## Crystals of space group R-3m that contain boron: formation energy, density and lattice parameter a

With PBE in ABINIT, the formation energy, density and lattice parameter a were calculated for 8 crystals of space group R-3m that contain boron. The table collects the results. No calculation is needed for the mean atomic mass, which follows from the formula alone.

| crystal | formation energy (eV/atom) | mean atomic mass (u) | density (g/cm³) | a (Å) |
|---|---|---|---|---|
| B6Sb | 0.027 | 26.66 | 4.3 | 6.4627 |
| B6As | −0.173 | 19.97 | 3.6 | 6.1546 |
| B6P | −0.296 | 13.69 | 2.6 | 5.9949 |
| Y2HfB6 | −0.690 | 46.80 | 6.9 | 5.6210 |
| Zr2HfB6 | −1.009 | 47.31 | 7.7 | 5.4772 |
| Ta2MoB6 | −0.525 | 58.08 | 10.6 | 5.3217 |
| TaMo2B6 | −0.424 | 48.63 | 9.0 | 5.3099 |
| Ta2VB6 | −0.671 | 53.08 | 10.0 | 5.3083 |

A higher mean atomic mass usually comes with a smaller lattice parameter a in this table, with some exceptions. Not every pair follows this. B6Sb has a higher mean atomic mass than B6P, 26.66 u against 13.69 u, yet its lattice parameter a is larger: 6.4627 Å against 5.9949 Å. In the series B6P 5.9949 Å, B6As 6.1546 Å, B6Sb 6.4627 Å, only one element changes, moving down its group, and the lattice parameter a rises step by step. At the top end of the lattice parameter a range stands B6Sb with 6.4627 Å. The bottom end is Ta2VB6 with 5.3083 Å. The 3 crystals that contain tantalum have a mean lattice parameter a of 5.3133 Å. For the others, the mean is 5.9421 Å.

Usually, PBE places volumes a little above measured values, and densities a little below.